### Table of surface energy and mean nearest-neighbour distance for films that contain magnesium

Using LAMMPS 22 Jul 2025 with rigid-ion Morse, the surface energy and mean nearest-neighbour distance were computed for 11 films that contain magnesium. The table below summarises the results.

```
crystal         crystal structure    film  surface energy (J/m²)  mean nearest-neighbour distance (Å)
MgZn3O4(11-20)                R3m   6.5 Å                   1.28                               1.9163
MgCoO2(100)                Pmn2_1   4.9 Å                   1.24                               1.9405
MgZnO2(010)                    Cm   8.3 Å                   1.27                               1.9421
MgZn5O6(100)                   C2  14.5 Å                   1.28                               1.9424
MgNi2O3(10-10)              P-3m1   7.7 Å                   2.91                               1.9653
MgSnO3(0001)                  R-3   4.6 Å                   0.92                               1.9733
Mg2SnO4(010)                 Pbam  14.7 Å                   1.22                               1.9868
MgZn2O3(001)                 Immm  18.0 Å                   1.98                               2.0593
Mg2ZnO3(001)                 Immm  13.6 Å                   1.99                               2.0683
MgO(110)                rock salt  13.5 Å                   2.02                               2.0818
Mg3ZnO4(110)               P4/mmm   8.5 Å                   1.08                               2.0964
```

The mean nearest-neighbour distance and the surface energy did not appear to be related in any clear way for these crystals. Of the crystals in the table, MgNi2O3(10-10) had the highest surface energy, at 2.91 J/m², and MgSnO3(0001) the lowest, at 0.92 J/m².